What follows is a table of 12 crystals of space group P-6m2 with their density, minimum optical phonon frequency and volume per atom, each value calculated with SevenNet-l3i5 in SevenNet 0.13.0.

```
crystal    density (g/cm³)  min. optical phonon at Γ (cm⁻¹)  volume per atom (Å³)
Ca3TiAs2C              3.4                               66                 22.82
Sr2NiCuP2              4.8                               80                 20.52
TaWMo2P4               7.8                             -140                 18.21
Fe2SbP                 7.5                              152                 14.72
Sc2GaInO6              5.0                             -100                 12.38
VCu2BrN2               6.5                             -179                 12.13
ZnCr4SnC2              7.2                               51                 12.02
HfNbN2                10.9                              117                 11.40
ZnCr4GeC2              6.9                               56                 11.12
Al2CuAuO4              7.2                               68                 10.88
ZnCr4SiC2              6.2                               58                 10.88
Nb2AlN3                6.8                              -80                 10.36
```

I looked for a link between the density and the minimum optical phonon frequency, but within this table there is none that stands out. Take ZnCr4SiC2 58 cm⁻¹, ZnCr4GeC2 56 cm⁻¹, ZnCr4SnC2 51 cm⁻¹, where one element moves down its group and the rest stay the same. The minimum optical phonon frequency goes down at every step. ZnCr4GeC2 and Nb2AlN3 have nearly the same density, 6.9 g/cm³ and 6.8 g/cm³, yet their minimum optical phonon frequencies differ clearly, at 56 cm⁻¹ and -80 cm⁻¹. When you go through the phonon frequencies in the table, keep in mind that a negative number marks an imaginary mode, which means this form of the structure is not stable. Calculations of this kind don't show whether all of these crystals can actually be made, and some of them exist only on paper.